Calculated density and lattice parameter a for crystals of space group P6_3mc that contain selenium

VASP calculations with rVV10 gave the density and lattice parameter a of the 7 crystals of space group P6_3mc that contain selenium set out in the table. The column of mean atomic mass comes from the chemical formula, not from the calculations.

| crystal | density (g/cm³) | a (Å) | mean atomic mass (u) |
|---|---|---|---|
| AlSe | 3.4 | 3.81 | 53 |
| GaSe | 4.8 | 3.85 | 74 |
| InSe | 5.2 | 4.12 | 97 |
| ZrTeSe | 5.6 | 3.86 | 99 |
| MoTeSe | 7.0 | 3.48 | 101 |
| WSe2 | 8.7 | 3.36 | 114 |
| WTeSe | 9.0 | 3.48 | 130 |

Ordering the rows by density gives precisely the order by mean atomic mass as well. For density, the extremes are WTeSe at 9.0 g/cm³ and AlSe at 3.4 g/cm³, the former being the highest and the latter the lowest in the set.